Here we compare 9 crystals of space group Cmcm. For each one the table gives the density of states near the Fermi level, formation energy and mean nearest-neighbour distance. The values come from r2SCAN calculations in the unnamed plane-wave code.

| crystal | DOS within 0.2 eV of the Fermi level (states/eV per atom) | formation energy (eV/atom) | mean nearest-neighbour distance (Å) |
|---|---|---|---|
| Ti2V | 1.213 | 0.1114 | 2.6351 |
| Ti2W | 1.170 | 0.1246 | 2.6086 |
| Ti2Ta | 1.159 | 0.0891 | 2.7732 |
| ZrNi | 0.546 | −0.4640 | 2.6381 |
| NbV2C | 0.451 | −0.4527 | 2.2461 |
| BaPdS2O | 0.443 | −1.2048 | 2.2879 |
| CaPdS2O | 0.432 | −1.0531 | 2.1964 |
| SrPdS2O | 0.414 | −1.1466 | 2.2405 |
| MnPbO2 | 0.179 | −1.3970 | 1.9876 |

At the top of the density of states near the Fermi level scale stands Ti2V, with 1.213 states/eV per atom. At the bottom stands MnPbO2, with 0.179 states/eV per atom. As a rule, a higher density of states near the Fermi level comes with a higher formation energy. The rule is a tendency, not a law. An exception is Ti2V against Ti2W: Ti2V has the higher density of states near the Fermi level of the two (1.213 states/eV per atom against 1.170 states/eV per atom), yet its formation energy of 0.1114 eV/atom is lower than that of Ti2W (0.1246 eV/atom). Replace one element by the next one down its group: CaPdS2O 0.432 states/eV per atom, SrPdS2O 0.414 states/eV per atom, BaPdS2O 0.443 states/eV per atom. The density of states near the Fermi level follows no single direction.